**Films with (100) faces and their calculated work function and density of states near the Fermi level**

Calculated values of the work function and density of states near the Fermi level for 10 films with (100) faces are summarized below. The calculations used LDA as implemented in VASP 6.6.1. The geometries were taken from a preceding relaxation with PBE.

| crystal | crystal structure | film | work function (eV) | DOS within 0.2 eV of the Fermi level (states/eV per atom) |
|---|---|---|---|---|
| Zr3Si2(100) | P4/mbm | 10.7 Å | 3.8 | 1.0 |
| CaBe2Ge2(100) | P4/nmm | 10.1 Å | 4.3 | 0.4 |
| TiMo(100) | Cmmm | 7.9 Å | 3.9 | 1.3 |
| TaNbSe8(100) | P422 | 18.0 Å | 5.5 | 0.3 |
| Si2Ge3Pb(100) | I-4m2 | 8.2 Å | 4.8 | 0.4 |
| TiSi2(100) | Fddd | 6.0 Å | 4.2 | 0.7 |
| Ag3Pd(100) | I4/mmm | 10.3 Å | 4.9 | 0.3 |
| W3Mo2(100) | C2/m | 19.5 Å | 4.6 | 0.7 |
| Ta3B2(100) | P4/mbm | 12.4 Å | 4.4 | 0.5 |
| MnGaGe(100) | P4/nmm | 9.9 Å | 4.8 | 0.5 |

In general, the density of states near the Fermi level is lower where the work function is larger, with some exceptions. An example that departs from the trend is W3Mo2(100). Its work function of 4.6 eV lies above the 4.3 eV of CaBe2Ge2(100), yet its density of states near the Fermi level is higher: 0.7 states/eV per atom against 0.4 states/eV per atom.